### The volume per atom, density, band gap and birefringence of crystals of two elements

Using the unnamed code and PBE+D3(BJ)-ATM, I worked out the volume per atom, density, band gap and birefringence of 6 crystals of two elements. The results are gathered in the table.

| crystal | structure | volume per atom (Å³) | density (g/cm³) | band gap (eV) | birefringence, extraordinary less ordinary index |
|---|---|---|---|---|---|
| Y2O3 | P-3m1 | 13.509 | 5.55 | 4.20 | −0.047 |
| La2O3 | P-3m1 | 16.305 | 6.64 | 3.85 | −0.024 |
| SiO2 | P3_121 | 12.672 | 2.62 | 5.82 | 0.013 |
| BN | wurtzite | 5.895 | 3.50 | 5.20 | 0.037 |
| AlN | wurtzite | 10.449 | 3.26 | 4.19 | 0.052 |
| AlN | P6_3/mmc | 9.756 | 3.49 | 3.42 | 0.106 |

I see a general tendency for the birefringence to be lower when the volume per atom is larger. It is a tendency, not a law. La2O3 and Y2O3 break the pattern. With 16.305 Å³, La2O3 has the larger volume per atom (against 13.509 Å³ for Y2O3), while its birefringence of -0.024 is higher than the -0.047 of Y2O3. On average, the birefringence is -0.019 for the 3 crystals that contain oxygen and 0.065 for the rest. If I sort the table by birefringence, AlN (P6_3/mmc) comes out on top at 0.106 and Y2O3 at the bottom at -0.047.